### Computed mean nearest-neighbour distance and surface energy for films that contain oxygen

The table below lists the mean nearest-neighbour distance and surface energy of 13 films that contain oxygen. All values were calculated with SevenNet-0+D3(BJ) in SevenNet 0.13.0.

| crystal | crystal structure | film | mean nearest-neighbour distance (Å) | surface energy (J/m²) |
|---|---|---|---|---|
| BeO(110) | P4_2/mnm | 11.4 Å | 1.546 | 3.90 |
| HfO2(010) | P2_1/c | 10.4 Å | 2.031 | 2.77 |
| MgSiO3(001) | C2/m | 11.1 Å | 1.699 | 1.76 |
| NaRhO2(11-20) | R-3m | 7.8 Å | 2.105 | 1.49 |
| Y2Si2O7(110) | C2/m | 10.8 Å | 1.744 | 1.22 |
| AlInCdO4(11-20) | R3m | 5.0 Å | 1.956 | 1.13 |
| SrO(110) | rock salt | 3.6 Å | 2.313 | 1.05 |
| ZnGaTlO4(11-20) | R3m | 8.5 Å | 1.979 | 1.01 |
| TiO2(110) | P4_2/mnm | 13.0 Å | 1.874 | 0.76 |
| LaOF(110) | half-Heusler | 4.1 Å | 2.291 | 0.74 |
| Bi2SeO2(101) | I4/mmm | 7.5 Å | 2.355 | 0.68 |
| NaYSO(11-20) | P3m1 | 6.4 Å | 2.204 | 0.59 |
| Cs2O(11-20) | R-3m | 18.6 Å | 2.744 | 0.30 |

- The mean nearest-neighbour distance was largest for Cs2O(11-20), at 2.744 Å, and smallest for BeO(110), at 1.546 Å.
- On the whole, the surface energy decreased as the mean nearest-neighbour distance increased, so that crystals with a larger mean nearest-neighbour distance mostly had a lower surface energy.
- This did not hold for NaRhO2(11-20) and TiO2(110). The mean nearest-neighbour distance of NaRhO2(11-20), 2.105 Å, exceeded that of TiO2(110), 1.874 Å, but the surface energy of NaRhO2(11-20) was higher, at 1.49 J/m² against 0.76 J/m².
- A further exception was HfO2(010), which had a larger mean nearest-neighbour distance than Y2Si2O7(110) (2.031 Å against 1.744 Å), yet its surface energy of 2.77 J/m² was higher than that of Y2Si2O7(110), at 1.22 J/m².